The following table gives mean nearest-neighbour distance, density and minimum optical phonon frequency for 9 crystals that contain silicon. The values were obtained from PET-OMat-S calculations performed with UPET.

| crystal | structure | mean nearest-neighbour distance (Å) | density (g/cm³) | min. optical phonon at Γ (cm⁻¹) |
|---|---|---|---|---|
| LuSi | Cmcm | 2.685 | 8.3 | 107.65 |
| NbMo2Si6 | C222 | 2.555 | 6.0 | 174.14 |
| CoPt2Mo3Si3 | P3m1 | 2.464 | 9.4 | 48.24 |
| Fe4Si3Pb | R3 | 2.350 | 8.2 | 98.03 |
| ZrNi6Si4 | P-6m2 | 2.322 | 6.8 | 120.03 |
| FeNiSi4 | P4/mmm | 2.319 | 4.8 | 145.74 |
| Mo2SiC | R-3m | 2.265 | 7.4 | 86.88 |
| SiGe3Sn2N8 | Pm | 1.851 | 5.2 | 83.53 |
| ZrSi3O8 | Cmmm | 1.825 | 4.5 | −79.35 |

A higher density is, for the most part, accompanied by a larger mean nearest-neighbour distance. The tendency does not hold for Fe4Si3Pb compared with NbMo2Si6. Although the density of Fe4Si3Pb is higher, 8.2 g/cm³ as opposed to 6.0 g/cm³, its mean nearest-neighbour distance of 2.350 Å is smaller than the 2.555 Å of NbMo2Si6. The largest mean nearest-neighbour distance in the table belongs to LuSi (2.685 Å). The smallest belongs to ZrSi3O8 (1.825 Å). Where the table lists a phonon frequency below zero, the value should be read as imaginary. Such a frequency means the structure is unstable in this form.